### Calculated net spin moments per atom of crystals of space group Imma that contain fluorine

Here we collect the net spin moments per atom of 11 crystals of space group Imma that contain fluorine. The values come from calculations with r2SCAN, run in VASP. These calculations start from structures relaxed beforehand with PBE+U. The formula alone gives the mean atomic mass. No calculation is needed for it.

| crystal | net moment per atom (μB) | mean atomic mass (u) |
|---|---|---|
| MgTl2FeF7 | 0.46 | 56.54 |
| CsMnAgF6 | 0.39 | 45.52 |
| NiHg2F4 | 0.28 | 76.55 |
| Li2VMnF7 | 0.27 | 22.98 |
| CsCrPdF6 | 0.11 | 45.03 |
| VCoAg2F7 | 0.09 | 41.69 |
| Na2AlNiF7 | 0.00 | 24.06 |
| Li2FeHgF7 | 0.00 | 36.66 |
| AlFeAg2F7 | 0.00 | 39.23 |
| RbVCdF6 | 0.00 | 40.31 |
| NaSrMn2F7 | 0.00 | 32.13 |

- The mean atomic mass and the net spin moment per atom tend to rise together. A higher mean atomic mass usually goes with a larger net spin moment per atom.
- RbVCdF6 and Li2VMnF7 go against this trend. RbVCdF6 has the higher mean atomic mass of the two, 40.31 u against 22.98 u. Yet its net spin moment per atom is smaller: 0.00 μB against 0.27 μB.
- Compare CsMnAgF6 and CsCrPdF6. Their mean atomic mass is almost equal, at 45.52 u and 45.03 u. Their net spin moment per atom differs, at 0.39 μB and 0.11 μB.